**Band gap and net spin moment per atom in a set of crystals that contain oxygen**

For 7 crystals that contain oxygen, the band gap and net spin moment per atom were calculated with HSEsol, using VASP, and are listed in the table. These calculations start from structures that had already been relaxed with r2SCAN.

```
crystal            band gap (eV)  net moment per atom (μB)
Sr2TiVO6 (P4/mmm)            0.0                      0.10
Y3TiO6 (P-62m)               0.0                      0.09
TiNbO4 (I-4m2)               0.0                      0.12
Sr2MnWO6 (Fm-3m)             1.7                      0.50
TiV3O8 (Pm)                  2.0                      0.25
Fe2Se3O9 (P6_3/m)            2.9                      0.71
V2Si2O7 (Fd-3m)              3.5                      0.36
```

- On the whole, the band gap and the net spin moment per atom rise together: a larger band gap mostly goes with a larger net spin moment per atom.
- For TiV3O8 and Sr2MnWO6, the relation is reversed. The band gap of TiV3O8 is larger (2.0 eV against 1.7 eV), but its net spin moment per atom is smaller (0.25 μB against 0.50 μB).
- The net spin moment per atom is largest for Fe2Se3O9 and smallest for Y3TiO6, with values of 0.71 μB and 0.09 μB.